### Calculated density, formation energy and mean nearest-neighbour distance for crystals that contain tin

PBE calculations in VASP 6.6.1 gave the density, formation energy and mean nearest-neighbour distance listed here for 9 crystals that contain tin. Unlike the other columns, the mean atomic mass is taken from the formula. With PBE, volumes are typically slightly larger than measured, and densities correspondingly slightly smaller. Calculations of this kind do not show whether all of these crystals can be made, and some exist only on paper.

| crystal | density (g/cm³) | formation energy (eV/atom) | mean atomic mass (u) | mean nearest-neighbour distance (Å) |
|---|---|---|---|---|
| GeSnSe2 (R-3m) | 5.76 | -0.31 | 87 | 2.898 |
| MgCdSn2Se4 (Cmmm) | 5.69 | -0.60 | 86 | 2.897 |
| CuAg2Sn (P-6m2) | 8.75 | 0.18 | 99 | 2.794 |
| CoSn2 (I4/mcm) | 8.82 | -0.05 | 99 | 2.744 |
| Zn6AlSn (R-3m) | 6.17 | 0.11 | 67 | 2.666 |
| Si9Sn (I-4m2) | 2.84 | 0.06 | 37 | 2.400 |
| Cu2ZnSnS4 (I-4) | 4.46 | -0.46 | 55 | 2.345 |
| Si10GeSn4C (Pm) | 3.85 | 0.22 | 53 | 2.328 |
| Si6Ge3Sn2C (Cm) | 4.15 | 0.26 | 53 | 2.307 |

On the whole, the mean atomic mass is higher where the mean nearest-neighbour distance is larger. Not all crystals follow this. MgCdSn2Se4 has a larger mean nearest-neighbour distance than CoSn2 (2.897 Å against 2.744 Å) but a lower mean atomic mass (86 u against 99 u).